Young's modulus, band gap, bulk modulus and mean nearest-neighbour distance of crystals that contain oxygen

We calculated the Young's modulus, band gap, bulk modulus and mean nearest-neighbour distance of 9 crystals that contain oxygen with PBE+D3(BJ). The calculations were run in SIESTA. The results are in the table.

```
crystal,structure,Young's modulus (GPa),band gap (eV),bulk modulus (GPa),mean nearest-neighbour distance (Å)
InAgO2,R-3m,67,0.19,110.79,2.13
Cd4S3O,P-43m,34,0.51,66.31,2.36
Ba2NaClO6,Fm-3m,146,0.58,95.88,2.02
MgZn3Cd2O6,C2,76,0.67,118.64,2.02
Mg3HgO4,Cmmm,193,0.84,145.16,2.15
MgZn6O7,Imm2,105,1.10,146.22,1.99
MgZnO2,P3m1,112,1.89,130.37,1.99
MgGeO2,P2_1/m,70,2.02,60.49,1.97
MgZnO2,I-42d,113,2.10,135.18,1.96
```

Crystals with a larger mean nearest-neighbour distance mostly have a smaller band gap. This is a trend, not a strict rule. Mg3HgO4 does not fit the trend when compared with Ba2NaClO6. It has the larger mean nearest-neighbour distance of the two (2.15 Å and 2.02 Å). However, its band gap is larger (0.84 eV and 0.58 eV). The band gap is largest for MgZnO2 (I-42d), at 2.10 eV. It is smallest for InAgO2, at 0.19 eV. The 6 crystals that contain magnesium have a mean band gap of 1.44 eV. For the rest, the mean is 0.43 eV.